**Calculated volume per atom and formation energy for crystals that contain molybdenum**

Each row is one of 9 crystals that contain molybdenum. The columns give volume per atom and formation energy. Every value was calculated with PET-OMat-S, using UPET 0.3.1.

```json
[
  {"crystal": "Rb2MoCl6", "structure": "Fm-3m", "volume per atom (Å³)": 30.059, "formation energy (eV/atom)": -1.6164},
  {"crystal": "Ti3MoN2", "structure": "C222_1", "volume per atom (Å³)": 12.529, "formation energy (eV/atom)": -1.1075},
  {"crystal": "Ti4MoC5", "structure": "R-3m", "volume per atom (Å³)": 10.208, "formation energy (eV/atom)": -0.7289},
  {"crystal": "Pt2Mo", "structure": "Immm", "volume per atom (Å³)": 15.361, "formation energy (eV/atom)": -0.3809},
  {"crystal": "Mo5Si3", "structure": "P6_3/mcm", "volume per atom (Å³)": 14.593, "formation energy (eV/atom)": -0.2837},
  {"crystal": "Ta4Co2WMo", "structure": "P4/nmm", "volume per atom (Å³)": 15.764, "formation energy (eV/atom)": -0.0964},
  {"crystal": "W3Mo", "structure": "Cmmm", "volume per atom (Å³)": 16.079, "formation energy (eV/atom)": -0.0039},
  {"crystal": "RuMoS5", "structure": "I4mm", "volume per atom (Å³)": 30.935, "formation energy (eV/atom)": 0.1349},
  {"crystal": "Nb2Co3Mo3", "structure": "Amm2", "volume per atom (Å³)": 14.574, "formation energy (eV/atom)": 0.1770}
]
```

The formation energy and the volume per atom show no clear relation in this table.